This table presents the volume per atom and lattice parameter c of 6 crystals of space group Cm. The values were computed with PBE+U using SIESTA.

| crystal | volume per atom (Å³) | c (Å) |
|---|---|---|
| NbVO5 | 13.5 | 4.08 |
| VMn2PO7 | 12.6 | 4.80 |
| Na4VInO6 | 15.7 | 5.02 |
| Li4VInO6 | 12.3 | 5.08 |
| Na2Li2VInO6 | 15.1 | 5.40 |
| TaVP2O10 | 12.6 | 6.39 |

No clear relation between the lattice parameter c and the volume per atom appears in this table. Splitting the table into the 3 crystals that contain indium and the remainder gives mean volumes per atom of 14.4 Å³ and 12.9 Å³, respectively. At the upper end of the range of volumes per atom stands Na4VInO6 with 15.7 Å³, and at the lower end Li4VInO6 with 12.3 Å³.